For 14 crystals that contain gallium we ran LDA calculations in VASP. The table shows the resulting density and mean nearest-neighbour distance. We list the mean atomic mass for reference. It is obtained from the formula alone.

| crystal | structure | density (g/cm³) | mean atomic mass (u) | mean nearest-neighbour distance (Å) |
|---|---|---|---|---|
| AlGa3P2N2 | Cmm2 | 4.5 | 41 | 2.0545 |
| ZnAlGaS4 | I-4 | 3.5 | 41 | 2.2627 |
| Sr2NbGaO6 | P4/mmm | 6.0 | 43 | 2.0801 |
| GaInP2 | Pmn2_1 | 4.6 | 62 | 2.3792 |
| MnGa2Ni | Heusler | 9.1 | 63 | 2.4652 |
| Ga5As4P | I-4 | 5.2 | 68 | 2.3853 |
| Y2Ga8Co | P4/mmm | 7.1 | 72 | 2.6868 |
| GaAgTeO | R3m | 7.5 | 80 | 2.5057 |
| GaTlS2 | P-6m2 | 6.0 | 85 | 2.4493 |
| Ga2In2SbAs3 | Pm | 5.7 | 89 | 2.5134 |
| AlGaIn2Sb4 | R3m | 5.5 | 102 | 2.6907 |
| GaSn2 | fluorite | 6.7 | 102 | 2.9181 |
| Ga7Pt3 | Im-3m | 10.8 | 107 | 2.5524 |
| LiGaAuPt | F-43m | 13.3 | 117 | 2.6656 |

The largest mean nearest-neighbour distance in the table belongs to GaSn2 (2.9181 Å). The smallest mean nearest-neighbour distance belongs to AlGa3P2N2 (2.0545 Å). On the whole, a higher mean atomic mass goes with a larger mean nearest-neighbour distance in this table. Expect some exceptions. Not every pair follows this. For Ga2In2SbAs3 the mean atomic mass is 89 u and the mean nearest-neighbour distance is 2.5134 Å. For Y2Ga8Co they are 72 u and 2.6868 Å. So the higher mean atomic mass here comes with the smaller mean nearest-neighbour distance. We see the same kind of exception with LiGaAuPt and GaSn2. With 117 u, LiGaAuPt has a higher mean atomic mass than GaSn2 at 102 u, but LiGaAuPt has a mean nearest-neighbour distance of 2.6656 Å, which is smaller than the 2.9181 Å found for GaSn2.

Compared with measurements, LDA gives slightly smaller volumes and therefore slightly higher densities. A calculated crystal is not always one that can be made. Some of the crystals here exist only on paper, and calculations like these cannot settle the question.